Computed electron affinity, mean nearest-neighbour distance and ionisation energy of selected films that contain sulfur

The following table summarises the electron affinity, mean nearest-neighbour distance and ionisation energy of 7 films that contain sulfur, each calculated with PBEsol as implemented in GPAW 26.7.0.

| crystal | crystal structure | film | electron affinity (eV) | mean nearest-neighbour distance (Å) | ionisation energy (eV) |
|---|---|---|---|---|---|
| TaCuS3(001) | Pnma | 17.5 Å | 5.219 | 2.2666 | 5.54 |
| AlGa2InS6(010) | Cm | 7.4 Å | 4.676 | 2.2778 | 5.38 |
| Zn2SeS(11-20) | R3m | 5.8 Å | 3.730 | 2.3017 | 5.82 |
| MgZn2CdS4(11-20) | P3m1 | 5.9 Å | 3.588 | 2.3125 | 6.12 |
| GeSnTeS(11-20) | R3m | 8.3 Å | 4.058 | 2.5758 | 4.71 |
| Pb2TeS(11-20) | P3m1 | 8.6 Å | 3.912 | 2.8333 | 4.49 |
| Rb2S(010) | Pnma | 7.6 Å | 1.417 | 3.1105 | 2.85 |

The electron affinity is largest for TaCuS3(001) (5.219 eV) and smallest for Rb2S(010) (1.417 eV). In most cases, a larger mean nearest-neighbour distance goes together with a smaller electron affinity. GeSnTeS(11-20) is an exception to this trend: its mean nearest-neighbour distance is larger than that of Zn2SeS(11-20) (2.5758 Å against 2.3017 Å), yet its electron affinity is larger (4.058 eV against 3.730 eV). The comparison of Pb2TeS(11-20) with MgZn2CdS4(11-20) gives a further counterexample. The mean nearest-neighbour distance is larger for Pb2TeS(11-20) (2.8333 Å) than for MgZn2CdS4(11-20) (2.3125 Å), while the electron affinity is larger for Pb2TeS(11-20) (3.912 eV) than for MgZn2CdS4(11-20) (3.588 eV).